# Point defects in crystals that contain oxygen: change in volume per atom and distance to the site's neighbours

This table summarizes calculated values of change in volume per atom and distance to the site's neighbours for 15 point defects in crystals that contain oxygen. Each value comes from MACE-MPA-0+D3(BJ), as implemented in MACE.

```
crystal    crystal structure                      defect  change in volume (%)  mean distance to neighbours (Å)
MgAl2O4                  R3m                      25% Ge                  5.74                             2.06
SiO2                      P1  Al-doped, cell of 24 atoms                  3.05                             1.75
ScGaIn2O6                 R3  Cd-doped, cell of 40 atoms                  2.79                             2.26
K3NaCr2O8              P-3m1                    4.17% Br                  2.67                             2.32
MgSe2O5                 Pbcn  In-doped, cell of 32 atoms                  2.51                             2.06
GaInCu2O4              P-3m1                    6.25% Cl                  1.98                             2.18
SrTiO3                I4/mcm  Mg-doped, cell of 40 atoms                  1.09                             2.04
NaFeO2                  C2/m  Ag-doped, cell of 32 atoms                  0.94                             2.45
Al2GaInO6                 Cm                      25% Cd                  0.64                             2.25
NbNO                  P2_1/c                     12.5% C                  0.40                             2.12
Bi2SeO2               I4/mmm  Br-doped, cell of 25 atoms                  0.14                             3.55
Bi2S2O                P4/nmm                        5% P                 -0.06                             2.50
LaLuO3                  P3m1                    11.1% Hf                 -0.08                             2.17
SeO2                  Pmc2_1   N-doped, cell of 24 atoms                 -0.24                             1.66
ZnPb3O4                 P4mm                    16.7% In                 -3.53                             2.16
```

There is no evident connection here between the distance to the site's neighbours and the change in volume per atom. In terms of distance to the site's neighbours, the table spans from N-doped SeO2, at 1.66 Å, up to Br-doped Bi2SeO2, at 3.55 Å. With distances to the site's neighbours of 2.18 Å and 2.16 Å, GaInCu2O4 with 6.25% Cl and ZnPb3O4 with 16.7% In are almost alike in this respect, but their changes in volume per atom, 1.98 % and -3.53 %, are clearly apart.